For 12 crystals of space group Amm2 that contain nickel, the net spin moment per atom and density were calculated with Quantum ESPRESSO at the PBEsol level. The results are given in the table.

\begin{tabular}{lrr}
\hline
crystal & net moment per atom (μB) & density (g/cm³) \\
\hline
MnFeNi9Pt & 1.0 & 10.437 \\
Fe3CoNiPd & 1.7 & 9.325 \\
Mn3Ni2AgP3 & 0.7 & 7.438 \\
Mn2NiPd3Ge3 & 0.8 & 9.336 \\
MnNi2Pd3Ge3 & 0.4 & 9.531 \\
CoNi2Pd3 & 0.8 & 10.732 \\
MnNi & 0.0 & 8.748 \\
FeNi2MoP2 & 0.3 & 8.046 \\
Fe2Co2NiPt & 1.6 & 11.547 \\
Co2NiPt & 1.2 & 13.220 \\
MnFeNi3Pd3 & 1.2 & 10.039 \\
FeNiB2 & 0.2 & 7.292 \\
\hline
\end{tabular}

Crystals with a higher density tend to have a larger net spin moment per atom as well. A departure from this tendency is seen for CoNi2Pd3 and Fe3CoNiPd. Although the density of CoNi2Pd3 (10.732 g/cm³) is higher than that of Fe3CoNiPd (9.325 g/cm³), its net spin moment per atom is smaller, at 0.8 μB against 1.7 μB. For the 4 entries that contain cobalt, the net spin moment per atom averages 1.3 μB. The remaining entries average 0.6 μB.